**Crystals of three elements: formation energy, effective electron mass and effective hole mass**

The formation energy, effective electron mass and effective hole mass of 11 crystals of three elements were calculated with PBE+D3(BJ), using VASP 6.6.1, and are collected in the table.

\begin{tabular}{lrrrr}
\hline
crystal & structure & formation energy (eV/atom) & electron mass (mₑ) & hole mass (mₑ) \\
\hline
Al2SeS2 & P-3m1 & -0.826 & 0.246 & 0.630 \\
GaInSe2 & P-3m1 & -0.491 & 0.081 & 0.139 \\
InAlN2 & P3m1 & -0.300 & 0.132 & 0.412 \\
Zr4Se3S5 & Cm & -1.539 & 0.514 & 0.545 \\
Bi4TeS5 & C2/m & -0.378 & 0.192 & 0.352 \\
GaAgBr4 & C2/m & -0.781 & 0.350 & 1.077 \\
NaLiH2 & P4/mmm & -0.305 & 0.461 & 0.665 \\
Be2Br3Cl & Cm & -1.251 & 0.382 & 3.316 \\
W3MoO8 & P-6m2 & -1.902 & 0.647 & 0.494 \\
Zn2PI & R3m & -0.347 & 0.163 & 0.231 \\
SrSbSe3 & R-3 & -0.768 & 0.710 & 1.215 \\
\hline
\end{tabular}

On the whole, the effective hole mass is larger where the effective electron mass is larger. W3MoO8 and GaAgBr4 go against this: W3MoO8 has the larger effective electron mass (0.647 mₑ against 0.350 mₑ), yet its effective hole mass is smaller (0.494 mₑ against 1.077 mₑ). Of all the entries, Be2Br3Cl has the largest effective hole mass, at 3.316 mₑ. The smallest is that of GaInSe2, at 0.139 mₑ.